**Survey of crystals that contain chlorine with respect to effective hole mass, minimum direct gap, density and volume per atom**

The table below lists the effective hole mass, minimum direct gap, density and volume per atom of 7 crystals that contain chlorine, calculated with PBEsol+D3(BJ) in GPAW.

```
crystal     structure  hole mass (mₑ)  minimum direct gap (eV)  density (g/cm³)  volume per atom (Å³)
ClF3           Cmc2_1             3.6                    2.820             2.55                15.052
Na3ClO          Pm-3m             1.6                    2.222             2.33                17.143
NaICl2           R-3m             1.2                    2.195             3.38                27.101
LiICl2           R-3m             1.2                    1.877             2.96                28.756
CaCl2            Pnnm             1.1                    5.329             2.36                25.981
Cs2BrCl        P4/mmm             0.9                    4.728             4.66                33.952
Cs2AgSbCl6      Fm-3m             0.3                    2.237             4.14                28.382
```

The effective hole mass ranges from 0.3 mₑ for Cs2AgSbCl6 to 3.6 mₑ for ClF3. In general, the effective hole mass is smaller where the volume per atom is larger, with some exceptions. The tendency does not hold for LiICl2 and CaCl2: with 28.756 Å³ the volume per atom of LiICl2 is larger than the 25.981 Å³ of CaCl2, while the effective hole mass of LiICl2, 1.2 mₑ, is larger than that of CaCl2, 1.1 mₑ.